Elastic constant C12, maximum zone-centre phonon frequency without LO shift, lattice parameter a and transverse speed of sound of crystals of the Cu3Au type: calculated values

We calculated the elastic constant C12, maximum zone-centre phonon frequency without LO shift, lattice parameter a and transverse speed of sound of 8 crystals of the Cu3Au type using EAM as implemented in LAMMPS. The table below collects the values.

```
crystal,C12 (GPa),"max. phonon at Γ, no LO shift (cm⁻¹)",a (Å),transverse speed of sound (km/s)
NiPd3,163,228,3.826,2.179
PdPt3,254,182,3.907,1.824
TiPt3,199,240,3.957,1.674
NiAu3,150,156,3.966,1.497
NiAg3,103,193,3.988,2.019
Ag3Au,101,172,4.067,1.634
Ti3Ag,91,261,4.159,2.310
Au3Pb,102,115,4.314,1.042
```

Crystals with a higher elastic constant C12 mostly had a smaller lattice parameter a. One exception was PdPt3 compared with NiPd3. Its elastic constant C12 was higher, at 254 GPa versus 163 GPa, but its lattice parameter a, at 3.907 Å, was larger than the 3.826 Å of NiPd3. Among these crystals, PdPt3 had the highest elastic constant C12, at 254 GPa, and Ti3Ag the lowest, at 91 GPa.